**Values of distance to the site's neighbours, substitution energy and change in volume per atom across point defects in crystals that contain carbon**

We ran PBE calculations in VASP 6.6.1 on 7 point defects in crystals that contain carbon and collected their distance to the site's neighbours, substitution energy and change in volume per atom in the table below.

```
crystal	crystal structure	defect	mean distance to neighbours (Å)	substitution energy (eV)	change in volume (%)
HfC	rock salt	O-doped, cell of 32 atoms	2.374	-4.2	-0.27
Si3C	P3m1	B-doped, cell of 32 atoms	1.974	-1.5	-3.72
LaB4C2	Amm2	N-doped, cell of 28 atoms	1.923	-0.9	1.73
TaAlSiC	R3m	Ga-doped, cell of 28 atoms	2.915	-0.1	0.69
TiAl3C3	P6_3/mmc	As-doped, cell of 42 atoms	2.425	0.8	3.36
ZrHf2CN	R3m	B-doped, cell of 35 atoms	2.340	2.3	0.99
TaNb2CN2	P3m1	Sn-doped, cell of 24 atoms	2.425	4.9	2.22
```

No crystal in the table has a change in volume per atom above that of As-doped TiAl3C3 (3.36 %) or below that of B-doped Si3C (−3.72 %). If you sort by change in volume per atom, you will see the substitution energy climb along with it for most of the crystals, though not for every one. Take O-doped HfC (change in volume per atom −0.27 %, substitution energy −4.2 eV) and B-doped Si3C (change in volume per atom −3.72 %, substitution energy −1.5 eV). The first has the larger change in volume per atom, but its substitution energy is lower, which goes against the trend.

We treat the defects as neutral, and the defect energies are given for exchange of atoms with the pure elements.